### Electron affinity, ionisation energy and minimum direct gap for a set of films that contain indium

The values of electron affinity, ionisation energy and minimum direct gap below were calculated, not measured. They cover 10 films that contain indium and were obtained with PBE+D3 in SIESTA. The geometries used here were relaxed with PBE first.

```
crystal	crystal structure	film	electron affinity (eV)	ionisation energy (eV)	minimum direct gap (eV)
In2Si2O7(110)	C2/m	15.7 Å	5.08	7.1	2.17
AlInCdO4(11-20)	R3m	8.4 Å	4.65	5.7	1.13
GaIn2P3(100)	I-4m2	6.1 Å	4.58	5.1	0.92
Al2Ga2InSb5(11-20)	R3m	6.7 Å	4.43	4.6	0.40
AlIn4As4P(11-20)	R3m	6.4 Å	4.41	5.0	0.78
Al2InN3(11-20)	P3m1	4.9 Å	4.12	4.9	0.82
AlInP2(11-20)	R3m	8.1 Å	3.92	5.4	1.77
InBSbP(11-20)	P3m1	7.9 Å	3.75	4.6	1.08
AlInAs2(11-20)	R3m	4.2 Å	3.46	5.3	1.92
GaInAsP(11-20)	P3m1	4.1 Å	3.46	5.4	1.98
```

As a tendency, a larger minimum direct gap goes with a higher ionisation energy. One exception involves InBSbP(11-20) and AlIn4As4P(11-20). Of the two, InBSbP(11-20) has the larger minimum direct gap, 1.08 eV to 0.78 eV. Its ionisation energy, at 4.6 eV, is lower than the 5.0 eV of AlIn4As4P(11-20). For the minimum direct gap, Al2Ga2InSb5(11-20) marks the low end of the table and In2Si2O7(110) the high end.